**Debye temperature and elastic constant C44 for crystals of space group P-4m2 that contain phosphorus**

For 10 crystals of space group P-4m2 that contain phosphorus we ran r2SCAN calculations in the unnamed plane-wave code. The table shows the resulting Debye temperature and elastic constant C44.

```
crystal     elastic Debye temperature (K)  C44 (GPa)
In2AsP                             273.58       41.8
GaInAsP                            322.52       50.1
Al3CuP2Te2                         345.93       45.1
GaInP2                             363.60       55.9
Al3CuP2Se2                         398.13       49.6
Al2AsP                             471.12       62.2
AlGa3P4                            472.61       71.0
Al3CuP2S2                          479.02       55.4
GaAlP2                             496.26       69.2
Al2PN                              694.15       97.5
```

The highest elastic constant C44 in the table belongs to Al2PN (97.5 GPa). The lowest elastic constant C44 belongs to In2AsP (41.8 GPa). Crystals with a higher Debye temperature tend to have a higher elastic constant C44 as well, though not in every case. The tendency does not hold for Al3CuP2S2 and Al2AsP. The Debye temperature of Al3CuP2S2 is 479.02 K and that of Al2AsP is 471.12 K, but the elastic constant C44 of Al3CuP2S2 (55.4 GPa) is lower than that of Al2AsP (62.2 GPa). Crystals that contain indium (3 of them) have a mean elastic constant C44 of 49.3 GPa, whereas the other crystals average 64.3 GPa. Keep in mind that not every crystal listed here has necessarily been made. Some are known only from calculations, and these calculations cannot show whether they can be made.